Here are 8 crystals that contain tantalum together with their volume per atom and density. These values are calculated, not measured: the method is PBE, and the program is the unnamed code. Note the difference in kind here: the mean atomic mass comes from the formula alone, not from the calculations.

| crystal | structure | mean atomic mass (u) | volume per atom (Å³) | density (g/cm³) |
|---|---|---|---|---|
| TaAl3O | Pm-3m | 55.58 | 13.78 | 6.70 |
| TaW2Ge3 | P6_3/mcm | 127.75 | 16.32 | 13.00 |
| Ta2Tl | P6/mmm | 188.76 | 20.02 | 15.66 |
| Ta4O | P-6m2 | 147.96 | 23.10 | 10.64 |
| Ca2Ta3O | P4mm | 106.50 | 23.34 | 7.58 |
| Y3TaF2 | P-62m | 80.94 | 24.24 | 5.54 |
| Ta3Br2 | P6/mmm | 140.53 | 25.58 | 9.12 |
| TaCl3F | Immm | 61.26 | 27.41 | 3.71 |

- The highest density in the table belongs to Ta2Tl (15.66 g/cm³). The lowest belongs to TaCl3F (3.71 g/cm³).
- Now compare density with mean atomic mass. On the whole, the crystals with a higher density are also the ones whose mean atomic mass is higher.
- A departure from this is found for TaAl3O and Y3TaF2. Although the density of TaAl3O is higher (6.70 g/cm³ versus 5.54 g/cm³), its mean atomic mass is lower (55.58 u versus 80.94 u).
- Although its atoms are heavier, Y3TaF2 is the less dense of the two, because they take up more room: 24.24 Å³ per atom against 13.78 Å³ for TaAl3O.